### Computed formation energy and band gap across crystals that contain magnesium

For 15 crystals that contain magnesium, we calculated formation energy and band gap with LDA, using GPAW 26.7.0. The results are given in the following table. The mean atomic mass requires no calculation of the crystal. It is obtained from the formula alone.

| crystal | formation energy (eV/atom) | band gap (eV) | mean atomic mass (u) |
|---|---|---|---|
| MgAl2InSi2 (Pmn2_1) | 0.037 | 0.000 | 41.54 |
| Lu2Mg3Sc (P-3m1) | -0.014 | 0.000 | 77.97 |
| LuMg3Sc2 (P-3m1) | -0.020 | 0.000 | 56.30 |
| Mg2Ni (P6_222) | -0.175 | 0.000 | 35.77 |
| Mg3Ag4Pt4Pb (Pmm2) | -0.229 | 0.000 | 124.33 |
| MgSiP2 (I-42d) | -0.432 | 1.129 | 28.58 |
| Mg2SnPI3 (P4/mmm) | -0.737 | 0.000 | 82.71 |
| MgCdSe2 (P3m1) | -0.890 | 1.267 | 73.66 |
| Mg3ZnTeSe3 (P1) | -0.989 | 1.665 | 62.85 |
| Mg6ZnCdSe8 (Cmmm) | -1.068 | 0.182 | 59.71 |
| Mg3Zn4CdS8 (Pm) | -1.093 | 2.026 | 43.96 |
| MgZnO2 (C2/m) | -2.285 | 2.040 | 30.42 |
| MgZnO2 (I-42d) | -2.286 | 2.109 | 30.42 |
| MgZnO2 (Imma) | -2.329 | 1.998 | 30.42 |
| Mg2SiGeO6 (R3) | -2.796 | 4.882 | 24.53 |

The formation energy ranges from -2.796 eV/atom for Mg2SiGeO6 to 0.037 eV/atom for MgAl2InSi2. There is a general tendency for the band gap to be smaller in crystals whose formation energy is higher. An exception is found in MgCdSe2 and Mg6ZnCdSe8. The formation energy is -0.890 eV/atom for MgCdSe2 and -1.068 eV/atom for Mg6ZnCdSe8, so MgCdSe2 has the higher formation energy, while its band gap, 1.267 eV, is larger than that of Mg6ZnCdSe8, 0.182 eV. A further exception appears for MgZnO2 (C2/m) and MgZnO2 (Imma). Here MgZnO2 (C2/m) has a higher formation energy, -2.285 eV/atom compared with -2.329 eV/atom, but a band gap that is larger, 2.040 eV compared with 1.998 eV. Crystals that contain oxygen, of which there are 4, show a mean formation energy of -2.424 eV/atom, while the other crystals average -0.510 eV/atom.